Listed below are 11 point defects in crystals that contain silicon with their maximum shift of a host atom, outward shift of the neighbours and defect formation energy. All values were calculated with PBEsol in VASP 6.6.1.

| crystal | crystal structure | defect | max. shift of a host atom (Å) | mean outward shift of neighbours (Å) | defect formation energy (eV) |
|---|---|---|---|---|---|
| WSi2 | Immm | Si vacancy, −0.5% biaxial strain in the (100) plane, cell of 26 atoms | 0.13 | -0.015 | 2.9 |
| Pd4SiGe | P-6 | Ge-on-Si antisite (site 2 of 2), cell of 36 atoms | 0.06 | 0.044 | 0.7 |
| Ba3Si6N4O9 | P3 | N vacancy (site 1 of 2), cell of 43 atoms | 0.10 | -0.094 | 6.2 |
| Mg4SiGeO8 | P3m1 | Mg vacancy (site 2 of 2), cell of 27 atoms | 0.08 | 0.071 | 10.4 |
| Ge2SiN4 | Imma | Ge-on-Si antisite, cell of 28 atoms | 0.08 | 0.067 | 2.6 |
| Si | R-3m | Si vacancy, +1% biaxial strain in the (111) plane, cell of 31 atoms | 0.20 | -0.132 | 3.8 |
| WMoSi4 | Cmme | W-on-Mo antisite, cell of 36 atoms | 0.00 | 0.003 | 0.5 |
| Pt2MoSi3 | Pmc2_1 | Pt vacancy (5-fold site), cell of 23 atoms | 0.20 | -0.097 | 2.6 |
| WMo2Si6 | C222 | Mo vacancy, cell of 35 atoms | 0.11 | -0.072 | 3.1 |
| PdPtSi | I-4m2 | Si-on-Pt antisite, +3% biaxial strain in the (001) plane, cell of 24 atoms | 0.08 | -0.001 | 2.0 |
| MgSiN2 | P3m1 | Si-on-Mg antisite, cell of 36 atoms | 0.28 | -0.205 | 1.5 |

Where the outward shift of the neighbours is larger, the maximum shift of a host atom is mostly smaller. Against this tendency, the Mg vacancy in Mg4SiGeO8 has a larger outward shift of the neighbours than the W-on-Mo antisite in WMoSi4 (0.071 Å against 0.003 Å) and still a larger maximum shift of a host atom (0.08 Å against 0.00 Å). The largest maximum shift of a host atom in the table is found for the Si-on-Mg antisite in MgSiN2 (0.28 Å), and the smallest for the W-on-Mo antisite in WMoSi4 (0.00 Å).